### Crystals of space group P-3m1: elastic constant C11, elastic constant C33, transverse speed of sound and longitudinal speed of sound

The table lists the elastic constant C11, elastic constant C33, transverse speed of sound and longitudinal speed of sound of 16 crystals of space group P-3m1, calculated with MACE-MPA-0 in MACE 0.3.16.

<table>
<tr><th>crystal</th><th>C11 (GPa)</th><th>C33 (GPa)</th><th>transverse speed of sound (km/s)</th><th>longitudinal speed of sound (km/s)</th></tr>
<tr><td>Hf2TaC2N</td><td>577.39</td><td>511.3</td><td>3.8</td><td>6.4</td></tr>
<tr><td>MgCdSe2</td><td>89.96</td><td>127.4</td><td>1.9</td><td>4.0</td></tr>
<tr><td>LuScAl2O6</td><td>289.78</td><td>268.1</td><td>4.2</td><td>7.5</td></tr>
<tr><td>SrSi2Ge2</td><td>60.01</td><td>72.5</td><td>1.8</td><td>3.9</td></tr>
<tr><td>MgHfIn2O6</td><td>203.20</td><td>201.2</td><td>2.5</td><td>5.5</td></tr>
<tr><td>TaNb2P3</td><td>255.15</td><td>233.4</td><td>3.1</td><td>5.6</td></tr>
<tr><td>Li6I3N</td><td>46.83</td><td>59.5</td><td>2.2</td><td>3.7</td></tr>
<tr><td>CoAgSn2</td><td>112.22</td><td>139.5</td><td>2.0</td><td>3.8</td></tr>
<tr><td>VMoAs2</td><td>246.24</td><td>377.0</td><td>3.8</td><td>6.3</td></tr>
<tr><td>KBa2Ta3O9</td><td>273.54</td><td>261.4</td><td>3.2</td><td>5.9</td></tr>
<tr><td>AuRhSn2</td><td>124.21</td><td>199.4</td><td>1.6</td><td>3.6</td></tr>
<tr><td>Ti2Co3Si4</td><td>221.76</td><td>222.9</td><td>3.2</td><td>6.7</td></tr>
<tr><td>TiAl3Pt2</td><td>169.41</td><td>251.6</td><td>2.0</td><td>4.4</td></tr>
<tr><td>CoCu5</td><td>236.67</td><td>247.0</td><td>2.4</td><td>4.8</td></tr>
<tr><td>YInCu2O4</td><td>155.35</td><td>261.8</td><td>2.5</td><td>5.4</td></tr>
<tr><td>Nb3CO2</td><td>352.81</td><td>295.6</td><td>2.7</td><td>6.3</td></tr>
</table>

Hf2TaC2N has the highest elastic constant C33 in the table, 511.3 GPa. Li6I3N has the lowest elastic constant C33, 59.5 GPa. As a tendency, the elastic constant C11 is higher where the elastic constant C33 is higher. YInCu2O4 breaks this tendency: its elastic constant C33 is higher than that of TaNb2P3 (261.8 GPa against 233.4 GPa), yet its elastic constant C11 is lower (155.35 GPa against 255.15 GPa). Likewise, VMoAs2 has a higher elastic constant C33 than LuScAl2O6, 377.0 GPa compared with 268.1 GPa, and still its elastic constant C11 is lower, 246.24 GPa compared with 289.78 GPa. For the 3 crystals that contain tantalum, the mean elastic constant C33 is 335.4 GPa. For the rest it is 209.5 GPa.